# Computed Fermi velocity and density of states near the Fermi level of crystals of four elements

Below are 9 crystals of four elements. Their Fermi velocity and density of states near the Fermi level come from PW91 calculations carried out in VASP 6.6.1. A relaxation with PBE preceded these calculations and fixed the structures. The mean atomic mass needs no calculation beyond the formula itself. These results say nothing about whether each crystal can be made. Several exist only as calculated structures.

| crystal | structure | mean atomic mass (u) | mean Fermi velocity (×10⁵ m/s) | DOS within 0.2 eV of the Fermi level (states/eV per atom) |
|---|---|---|---|---|
| BaHfSiCl | R3m | 94.8 | 4.0 | 0.54 |
| ScInBiN | P3m1 | 95.7 | 4.1 | 0.43 |
| ZrNbCN | Pmm2 | 52.5 | 3.0 | 0.78 |
| ZrNbSiC | R3m | 56.1 | 3.4 | 0.68 |
| ZrNbSiGe | R3m | 71.2 | 3.5 | 0.59 |
| TaGeSnC | Pmm2 | 96.1 | 4.6 | 0.57 |
| BaHfGeCl | R3m | 106.0 | 3.5 | 0.62 |
| TaNbCN | P3m1 | 75.0 | 3.5 | 0.62 |
| BaHfCCl | R3m | 90.8 | 4.9 | 0.36 |

The Fermi velocity and the density of states near the Fermi level tend to move in opposite directions: a higher Fermi velocity usually means a lower density of states near the Fermi level. TaGeSnC and BaHfSiCl go against this tendency: TaGeSnC has the higher Fermi velocity (4.6 ×10⁵ m/s against 4.0 ×10⁵ m/s), yet its density of states near the Fermi level, 0.57 states/eV per atom, is higher than that of BaHfSiCl, 0.54 states/eV per atom. The 4 crystals that contain niobium have a mean Fermi velocity of 3.4 ×10⁵ m/s, the others one of 4.2 ×10⁵ m/s.